**Calculated mean nearest-neighbour distance and formation energy for a set of crystals of space group Amm2**

SevenNet calculations with SevenNet-l3i5 give the mean nearest-neighbour distance and formation energy of the 21 crystals of space group Amm2 listed here.

| crystal | mean nearest-neighbour distance (Å) | formation energy (eV/atom) |
|---|---|---|
| Mg10AlAs | 3.0593 | -0.018 |
| Mg5Al3 | 2.9942 | 0.014 |
| V2CrRh5 | 2.6368 | -0.314 |
| Al2Cu5Ag | 2.5966 | -0.137 |
| TiTaSi4 | 2.5233 | -0.499 |
| TiAlNi | 2.4959 | -0.511 |
| Mn2Fe2Ni11Pd | 2.4773 | -0.073 |
| Ga4SbP3 | 2.4158 | -0.304 |
| ZrHfS3O | 2.3310 | -1.870 |
| TaNb2C3 | 2.2776 | -0.148 |
| Ba3Ti2SnO9 | 2.1607 | -2.785 |
| ScPb2BiO6 | 2.1526 | -1.582 |
| KHf2BiO6 | 2.1435 | -2.702 |
| Zr2HfVN2 | 2.1235 | -1.090 |
| ZrHfPb2O6 | 2.1152 | -2.499 |
| K2TaNbO6 | 2.1100 | -2.556 |
| Zr2TiPb3O9 | 2.0774 | -2.377 |
| SrTiO3 | 2.0625 | -3.145 |
| Zr2HfGeO8 | 1.9731 | -2.825 |
| LiTaO3 | 1.9245 | -2.622 |
| LaDyNi2C4 | 1.8522 | -0.376 |

Mean nearest-neighbour distance and formation energy tend to increase together across the table. Counter to this, the formation energy of Ba3Ti2SnO9 (-2.785 eV/atom) is lower than that of LaDyNi2C4 (-0.376 eV/atom), although Ba3Ti2SnO9 has the larger mean nearest-neighbour distance (2.1607 Å against 1.8522 Å).

KHf2BiO6 and Zr2HfVN2 match closely in mean nearest-neighbour distance, at 2.1435 Å and 2.1235 Å, yet their formation energies are -2.702 eV/atom and -1.090 eV/atom. Mg10AlAs has the largest mean nearest-neighbour distance (3.0593 Å), LaDyNi2C4 the smallest (1.8522 Å).